Computed mean nearest-neighbour distance and density of crystals of two elements

Below you will find mean nearest-neighbour distance and density of 9 crystals of two elements. The numbers come from CHGNet 0.3.0 calculations run in the chgnet package. The mean atomic mass in the table is not a calculated result. It follows directly from the formula.

| crystal | structure | mean nearest-neighbour distance (Å) | density (g/cm³) | mean atomic mass (u) |
|---|---|---|---|---|
| SiO2 | Ima2 | 1.62 | 1.8 | 20 |
| SiO2 | Pccn | 1.62 | 2.4 | 20 |
| SiO2 | P4_32_12 | 1.62 | 2.1 | 20 |
| TiO2 | C2/m | 1.87 | 3.6 | 27 |
| TiO2 | P2_1/c | 1.89 | 4.3 | 27 |
| RuSe2 | Pnnm | 2.50 | 7.5 | 86 |
| TaCo3 | Cu3Au type | 2.58 | 12.3 | 89 |
| TiAl | P4/mmm | 2.77 | 3.8 | 37 |
| Y3Ru | Pnma | 2.82 | 5.7 | 92 |

Sorting by mean nearest-neighbour distance mostly sorts by mean atomic mass as well: crystals with a larger mean nearest-neighbour distance generally show a higher mean atomic mass. TiAl goes against this: its mean nearest-neighbour distance is larger than that of RuSe2 (2.77 Å against 2.50 Å), yet its mean atomic mass is lower (37 u against 86 u).